## The elastic constant C33 and band gap of crystals that contain arsenic compared

The elastic constant C33 and band gap of 12 crystals that contain arsenic were calculated with r2SCAN in VASP 6.6.1, and the results are collected in the following table.

```
crystal    structure  C33 (GPa)  band gap (eV)
AlB2As3         P3m1        273           0.61
TiAs        P6_3/mmc        218           0.00
Al3GaAs3P        R3m        160           1.60
In2AsN         P-4m2        108           0.00
Mg3As2         P-3m1        103           1.39
Ga2InAs3       I-4m2        102           0.47
CdSnAs2        I-42d         76           0.00
MgSnAs2        I-42d         74           0.97
NaLaAsI       P4/mmm         72           0.51
CaAs2C          R-3m         72           0.76
BaAgAs      P6_3/mmc         69           0.33
CdPbAs2        I-42d         67           0.00
```

The elastic constant C33 is highest for AlB2As3, at 273 GPa, and lowest for CdPbAs2, at 67 GPa. The band gap does not follow the elastic constant C33 in any obvious way here. A similar elastic constant C33 does not guarantee a similar band gap. For Mg3As2 and Ga2InAs3 the elastic constant C33 is 103 GPa and 102 GPa, but the band gap is 1.39 eV and 0.47 eV.